**Table of shear modulus, density and maximum zone-centre phonon frequency without LO shift for crystals of space group Cm**

For each of 8 crystals of space group Cm, the shear modulus, density and maximum zone-centre phonon frequency without LO shift were calculated with GFN1-xTB using tblite and are given in the table below.

```
crystal      shear modulus (GPa)  density (g/cm³)  max. phonon at Γ, no LO shift (cm⁻¹)
Si2Ge3Sn5                     24              5.2                                368.98
Al8GaInP10                    35              2.7                                404.07
B4PN3                        234              3.2                               1052.59
Si4SnC5                      122              4.2                                832.81
Al4Ga4As3P5                   35              3.6                                385.37
Si3Ge4Sn3                     28              4.7                                360.75
Si5Ge3Sn2                     35              4.1                                446.81
Al3Ga2As2P3                   35              3.5                                394.18
```

Of all entries, B4PN3 has the highest maximum zone-centre phonon frequency without LO shift (1052.59 cm⁻¹). The lowest belongs to Si3Ge4Sn3 (360.75 cm⁻¹). Crystals with a higher maximum zone-centre phonon frequency without LO shift mostly have a higher shear modulus as well. Compare Si2Ge3Sn5 and Si3Ge4Sn3. The maximum zone-centre phonon frequency without LO shift is 368.98 cm⁻¹ for Si2Ge3Sn5 and 360.75 cm⁻¹ for Si3Ge4Sn3, and the shear modulus is 24 GPa for Si2Ge3Sn5 and 28 GPa for Si3Ge4Sn3. The crystal with the higher maximum zone-centre phonon frequency without LO shift thus has the lower shear modulus, against the tendency. Mean maximum zone-centre phonon frequency without LO shift: 392.18 cm⁻¹ for the 3 crystals that contain germanium, 613.80 cm⁻¹ for the rest.